Table of Debye temperature and mean nearest-neighbour distance for crystals that contain gallium

The table lists the Debye temperature and mean nearest-neighbour distance of 9 crystals that contain gallium. All values were calculated with PET-MAD-S 1.6 in UPET.

| crystal | elastic Debye temperature (K) | mean nearest-neighbour distance (Å) |
|---|---|---|
| GaCuO2 (R-3m) | 494.5 | 1.8869 |
| LiGa (Fd-3m) | 399.8 | 2.6760 |
| Ga4AsP3 (P-43m) | 389.1 | 2.3773 |
| Ga5In2As7 (Cm) | 293.9 | 2.4775 |
| GaInB2Sb4 (Cm) | 284.8 | 2.4177 |
| Al2Ga2Bi2SbP (C2) | 252.2 | 2.5292 |
| AlGaIn2Sb2As2 (Pmm2) | 247.6 | 2.5834 |
| GaAuS3 (Cc) | 224.1 | 2.3365 |
| GaPt6SiGe (P-6) | 190.7 | 2.4803 |

In this table, the mean nearest-neighbour distance and the Debye temperature show no clear relation. The Debye temperature ranges from 190.7 K for GaPt6SiGe to 494.5 K for GaCuO2.